The table summarizes PW91 results from SIESTA 5.4.2 for the elastic constant C33, density of states near the Fermi level and Fermi velocity of 6 crystals of space group P6/mmm.

| crystal | C33 (GPa) | DOS within 0.2 eV of the Fermi level (states/eV per atom) | mean Fermi velocity (×10⁵ m/s) |
|---|---|---|---|
| Ta | 451.68 | 1.0 | 4.69 |
| Nb | 356.35 | 1.0 | 4.47 |
| Zr | 202.58 | 1.0 | 3.18 |
| LaGa2 | 101.73 | 0.5 | 4.71 |
| YGa2 | 96.70 | 0.4 | 6.37 |
| SrGa2 | 60.79 | 0.4 | 5.25 |

The density of states near the Fermi level and the elastic constant C33 tend to rise together, with a higher density of states near the Fermi level generally accompanied by a higher elastic constant C33. Taken as a group, the 3 crystals that contain gallium show a mean elastic constant C33 of 86.41 GPa. For the remaining crystals the mean is 336.87 GPa.